## Table of crystals that contain aluminium with band gaps

Below are 13 crystals that contain aluminium. The columns give their band gaps. These values come from HSE06@PBE calculations in GPAW 26.7.0. A separate relaxation with r2SCAN gave the crystal structures. Mean atomic mass is taken from the formula. It is not part of the computed results.

| crystal | structure | band gap (eV) | mean atomic mass (u) |
|---|---|---|---|
| AlPO4 | C222_1 | 7.491 | 20.33 |
| AlGa7As8 | Pm | 1.323 | 69.65 |
| SrAl2SnO6 | R32 | 2.228 | 35.63 |
| GaAl3N4 | P-4m2 | 4.524 | 25.84 |
| Al2Ga4As3P3 | P3m1 | 1.602 | 54.21 |
| Al2GaB3N6 | P31m | 5.438 | 20.01 |
| CaHfAl2O6 | P4/mmm | 3.984 | 36.85 |
| CsRbAl2Cl6 | F-43m | 2.862 | 48.50 |
| Al4GaInAs6 | C222 | 1.932 | 61.83 |
| CaHfAl2O6 | R32 | 5.823 | 36.85 |
| AlGa3Sb4 | P3m1 | 0.674 | 90.40 |
| GaAlN2 | Pca2_1 | 4.352 | 31.18 |
| GaAl3N4 | Pm | 4.903 | 25.84 |

Crystals with a higher mean atomic mass mostly have a smaller band gap. This is a tendency, not a strict rule. An exception: CaHfAl2O6 (R32) has a mean atomic mass of 36.85 u, above the 25.84 u of GaAl3N4 (P-4m2). Its band gap, 5.823 eV, is larger than the 4.524 eV of GaAl3N4 (P-4m2). The largest band gap belongs to AlPO4, with 7.491 eV. The smallest belongs to AlGa3Sb4, with 0.674 eV. Among the crystals here, 3 contain arsenic. For these, the band gap averages 1.619 eV. For all others it averages 4.228 eV.